Computed values of volume per atom and density for crystals that contain mercury

The table below lists the volume per atom and density of 9 crystals that contain mercury, as calculated with PBE in VASP. Unlike the other columns, the mean atomic mass is determined by the formula alone and was not calculated.

| crystal | mean atomic mass (u) | volume per atom (Å³) | density (g/cm³) |
|---|---|---|---|
| YHgTe2 (P6/mmm) | 136.2 | 48.5 | 4.66 |
| BaHgI4 (F-43m) | 140.9 | 43.8 | 5.35 |
| Hg2SbI (P6/mmm) | 162.5 | 39.6 | 6.81 |
| BaHg (CsCl type) | 169.0 | 37.6 | 7.46 |
| Hg2Se3 (Pm-3m) | 127.6 | 29.9 | 7.08 |
| HgTe (P-43m) | 164.1 | 29.1 | 9.35 |
| Li2Hg (I4/mcm) | 71.5 | 20.3 | 5.84 |
| Hg2TeF2 (Pbam) | 113.4 | 18.9 | 9.95 |
| HgH2 (P4/mmm) | 67.5 | 15.0 | 7.46 |

As a rule, those crystals whose density is higher have a volume per atom that is smaller. Not every crystal fits. BaHg has a higher density than Li2Hg (7.46 g/cm³ against 5.84 g/cm³), but a larger volume per atom (37.6 Å³ against 20.3 Å³). Because the atoms of BaHg weigh 169.0 u on average, compared with 71.5 u for Li2Hg, BaHg is denser even though its volume per atom is larger. The extremes of the density in this set are Hg2TeF2, at 9.95 g/cm³, and YHgTe2, at 4.66 g/cm³, the former being the highest and the latter the lowest.